## Calculated minimum direct gaps for crystals that contain silicon

The following table gives calculated minimum direct gaps for 9 crystals that contain silicon. The calculations used vdW-DF2 and were carried out with SIESTA. Prior to these calculations, all structures had been relaxed using PBEsol. Mean atomic masses are derived from the formulas and do not depend on the calculations.

| crystal | structure | mean atomic mass (u) | minimum direct gap (eV) |
|---|---|---|---|
| Si2SnO6 | C222 | 30.10 | 3.206 |
| Si6Ge7Sn | R3 | 56.83 | 1.189 |
| Si7Ge | R3m | 33.65 | 1.481 |
| SiO2 | P6_222 | 20.03 | 5.588 |
| Si2CO6 | C222 | 18.24 | 6.092 |
| Hf2Si3C5 | R3m | 50.13 | 1.441 |
| SiO2 | rutile | 20.03 | 5.633 |
| Hf3Si3N8 | P-6 | 52.27 | 2.506 |
| ZrSiO4 | I4_1md | 30.55 | 2.934 |

The minimum direct gap and the mean atomic mass broadly move in opposite directions: where the minimum direct gap is larger, the mean atomic mass is usually lower. One case that departs from this is Hf3Si3N8, whose minimum direct gap of 2.506 eV exceeds the 1.481 eV of Si7Ge, while its mean atomic mass of 52.27 u is higher than the 33.65 u of Si7Ge. Values of the minimum direct gap lie between 1.189 eV, for Si6Ge7Sn, and 6.092 eV, for Si2CO6. The mean minimum direct gap is 4.691 eV for the 5 crystals that contain oxygen and 1.654 eV for the rest of the table.